# Computed distance to the site's neighbours and change in volume per atom of point defects in crystals that contain tellurium

The table lists distance to the site's neighbours and change in volume per atom for 13 point defects in crystals that contain tellurium, calculated at the PET-OMAD-S level with UPET.

\begin{tabular}{lrrrr}
\hline
crystal & crystal structure & defect & mean distance to neighbours (Å) & change in volume (\%) \\
\hline
Zn2Be3Cd2Te7 & R3m & 4.76\% As & 2.3438 & -1.1 \\
MgZn4Te2Se3 & Cm & 11.1\% As & 2.3898 & 0.0 \\
AlInTeC & R3m & 14.3\% As & 2.4207 & -2.1 \\
PdTe2 & Pa-3 & Co-doped, cell of 24 atoms & 2.5709 & -2.0 \\
Cd4Te2SeS & Pmm2 & 6.25\% Ag & 2.6625 & -0.7 \\
ZnCd2Te3 & Imm2 & Ga-doped, cell of 30 atoms & 2.6637 & -0.7 \\
HgZnTe2 & P-4m2 & 12.5\% Bi & 2.7293 & 0.3 \\
Cd3Hg3TeSe5 & P3m1 & 11.1\% In & 2.7357 & 0.4 \\
ZnTe & P6\_422 & 3.7\% Hg & 2.8116 & 0.8 \\
Cd3Te2Se & C2 & Bi-doped, cell of 24 atoms & 2.8378 & 2.1 \\
Re3MoTe4S4 & R3m & Bi-doped, cell of 24 atoms & 2.8509 & 0.8 \\
SnPb3Te3Se & P4/mmm & P-doped, cell of 32 atoms & 2.9694 & -1.0 \\
BaTe2 & I4/mcm & 25\% Cs & 3.7591 & 3.5 \\
\hline
\end{tabular}

A larger change in volume per atom generally goes with a larger distance to the site's neighbours across these crystals. The tendency does not hold for HgZnTe2 with 12.5% Bi and P-doped SnPb3Te3Se. With a larger change in volume per atom (0.3 % against -1.0 %), HgZnTe2 with 12.5% Bi still has a smaller distance to the site's neighbours (2.7293 Å against 2.9694 Å).